### Bulk modulus and mean nearest-neighbour distance computed for crystals of three elements

We calculate the bulk modulus and mean nearest-neighbour distance of 12 crystals of three elements with r2SCAN in the unnamed code, and the following table reports the results. The formula of each crystal fixes its mean atomic mass, so this column is not a computed result.

| crystal | bulk modulus (GPa) | mean nearest-neighbour distance (Å) | mean atomic mass (u) |
|---|---|---|---|
| AlGaBi2 (P3m1) | 43.63 | 2.751 | 128.67 |
| Ta6CN2 (P312) | 296.36 | 2.161 | 125.08 |
| Zn5CdTe6 (P3m1) | 47.36 | 2.663 | 100.41 |
| NbRu4Mo (C2/m) | 273.32 | 2.594 | 98.86 |
| ZrGeTe (P4/nmm) | 41.31 | 2.868 | 97.15 |
| LaAl3Hg (I4mm) | 77.36 | 2.764 | 84.09 |
| TaNbP2 (Pc) | 205.05 | 2.532 | 83.95 |
| Nb5WSi4 (P4/mmm) | 188.43 | 2.737 | 76.07 |
| NbWSi4 (C2/m) | 204.45 | 2.635 | 64.85 |
| HfVN2 (Pmmn) | 291.83 | 2.137 | 64.36 |
| ScZnSi (P-6m2) | 96.67 | 2.559 | 46.14 |
| LaSc2N3 (P-3m1) | 170.20 | 2.351 | 45.14 |

A higher bulk modulus tends to go with a smaller mean nearest-neighbour distance in this table. One exception concerns NbRu4Mo and LaSc2N3: NbRu4Mo has the higher bulk modulus, 273.32 GPa compared with 170.20 GPa, but its mean nearest-neighbour distance, 2.594 Å, is larger than the 2.351 Å of LaSc2N3.